Crystals that contain germanium, calculated volume per atom and formation energy

For 9 crystals that contain germanium, the volume per atom and formation energy were computed at the PBEsol level in GPAW 26.7.0 and are listed here. The mean atomic mass was not a result of the calculations. It follows from the formula.

| crystal | structure | volume per atom (Å³) | formation energy (eV/atom) | mean atomic mass (u) |
|---|---|---|---|---|
| CoPdGe2 | Pmn2_1 | 14.282 | -0.36 | 77.7 |
| GeF2 | P2_12_12_1 | 15.836 | -2.07 | 36.9 |
| V2SiGe | Pmc2_1 | 13.599 | -0.29 | 50.6 |
| GeSnSeS3 | Ima2 | 22.021 | -0.32 | 61.1 |
| Si8GeSnC10 | Pm | 11.070 | -0.03 | 26.8 |
| Ge3SnS4 | C2/m | 20.142 | -0.33 | 58.1 |
| HfCo6Si3Ge3 | P-6m2 | 12.276 | -0.50 | 64.2 |
| Ta3V7Ge6 | P-62m | 14.478 | -0.43 | 83.5 |
| HfGe3O8 | C2/m | 10.237 | -2.14 | 43.7 |

Si8GeSnC10 came out with the highest formation energy, -0.03 eV/atom, while HfGe3O8 had the lowest formation energy, -2.14 eV/atom. Across the table, the formation energy gave no clear indication of the volume per atom. The 3 crystals that contain tin had a mean formation energy of -0.23 eV/atom, the others one of -0.96 eV/atom. Calculations of this kind do not show whether all of these crystals can be made, and some of them exist only on paper.